For 8 crystals that contain oxygen, the effective hole mass, formation energy and volume per atom listed here were calculated with r2SCAN, using VASP 6.6.1.

```
crystal        structure  hole mass (mₑ)  formation energy (eV/atom)  volume per atom (Å³)
SiGeO4            P2_1/c            1.28                     −2.3716                   8.5
Si4GeSn2PbO16         Cm            1.57                     −2.1302                   9.7
TiAl2PbO6         P4/mmm            0.41                     −2.4735                  10.0
SiSn3O8              R-3            2.20                     −1.9674                  10.1
NaLiNb2O6             R3            2.78                     −2.8148                  11.3
HfGeSn2O8           Pmmm            1.74                     −2.3529                  11.6
TaNbAg2O6            R32            1.77                     −2.1866                  12.1
AgNbO3               R-3            2.28                     −2.1305                  13.5
```

Crystals with a larger effective hole mass mostly have a larger volume per atom as well. Against this tendency, SiSn3O8 has a larger effective hole mass than HfGeSn2O8 (2.20 mₑ against 1.74 mₑ) but a smaller volume per atom (10.1 Å³ against 11.6 Å³). A further exception is found for NaLiNb2O6 and TaNbAg2O6. NaLiNb2O6 has the larger effective hole mass (2.78 mₑ against 1.77 mₑ), yet its volume per atom of 11.3 Å³ is smaller than the 12.1 Å³ of TaNbAg2O6. Across the table, the volume per atom is largest for AgNbO3 (13.5 Å³) and smallest for SiGeO4 (8.5 Å³).